The formation energy, mean nearest-neighbour distance and density given below were computed for 9 crystals of space group Amm2 at the PET-MAD-S 1.6 level, with UPET used for all runs.

```
crystal        formation energy (eV/atom)  mean nearest-neighbour distance (Å)  density (g/cm³)
LiGaS2                             −1.108                               2.3347            3.059
MgCuH3F                            −0.671                               1.7656            3.194
Ag2BrCl                            −0.555                               2.8065            6.203
TiTaAl4                            −0.387                               2.7170            5.926
Al2GaInSb4                         −0.233                               2.6861            4.905
Ba3Mg2Ta3Sb10                      −0.161                               2.9516            7.609
In4Ag3                             −0.003                               2.9262            8.602
Si14GeSn                            0.037                               2.3687            2.874
GePb4C3                             1.250                               2.3702            8.812
```

In terms of density, GePb4C3 comes out on top with 8.812 g/cm³, and Si14GeSn at the bottom with 2.874 g/cm³. A larger mean nearest-neighbour distance mostly goes together with a higher density in this table. An exception is found for Ag2BrCl and GePb4C3: Ag2BrCl has the larger mean nearest-neighbour distance of the two (2.8065 Å against 2.3702 Å), yet its density is lower (6.203 g/cm³ against 8.812 g/cm³). Similar mean nearest-neighbour distance does not mean similar density here: LiGaS2 and GePb4C3 are at 2.3347 Å and 2.3702 Å in mean nearest-neighbour distance, but at 3.059 g/cm³ and 8.812 g/cm³ in density.

Calculations of this type do not establish that the crystals can be made, and a number of them exist only on paper.